**Single layers that contain iodine: minimum direct gap and electron affinity**

We used VASP with HSE06 to calculate the minimum direct gap and electron affinity of 16 single layers that contain iodine. The table shows the values. All structures were first relaxed with PBEsol.

<table>
<tr><th>crystal</th><th>minimum direct gap (eV)</th><th>electron affinity (eV)</th></tr>
<tr><td>CaI2</td><td>5.684</td><td>2.364</td></tr>
<tr><td>MgI2</td><td>5.128</td><td>2.416</td></tr>
<tr><td>MgGeI4</td><td>3.299</td><td>3.057</td></tr>
<tr><td>GeI2</td><td>3.196</td><td>3.417</td></tr>
<tr><td>CdI2</td><td>3.740</td><td>3.439</td></tr>
<tr><td>ScSbI6</td><td>3.092</td><td>3.446</td></tr>
<tr><td>PbI2</td><td>3.652</td><td>3.546</td></tr>
<tr><td>ZnCdI4</td><td>3.289</td><td>3.555</td></tr>
<tr><td>ZnGeI4</td><td>2.758</td><td>3.604</td></tr>
<tr><td>Bi2PICl2</td><td>1.941</td><td>3.657</td></tr>
<tr><td>SbAsI6</td><td>2.806</td><td>3.766</td></tr>
<tr><td>Sb2PICl2</td><td>1.652</td><td>3.867</td></tr>
<tr><td>HgI2</td><td>2.891</td><td>3.932</td></tr>
<tr><td>NbI2O</td><td>1.975</td><td>4.018</td></tr>
<tr><td>NbSI2</td><td>1.298</td><td>4.576</td></tr>
<tr><td>HgGeI4</td><td>2.339</td><td>4.596</td></tr>
</table>

In general, a larger minimum direct gap goes with a smaller electron affinity, with some exceptions. PbI2 and GeI2 go against this tendency. The minimum direct gap of PbI2 is larger (3.652 eV against 3.196 eV), yet its electron affinity is larger (3.546 eV against 3.417 eV).

HgI2 and Bi2PICl2 likewise depart from the trend. Of the two, HgI2 has the larger minimum direct gap (2.891 eV and 1.941 eV). The electron affinity of HgI2 (3.932 eV) is nonetheless larger than that of Bi2PICl2 (3.657 eV). At 4.596 eV, the electron affinity of HgGeI4 is the largest in the set. The electron affinity of CaI2 is the smallest, at 2.364 eV.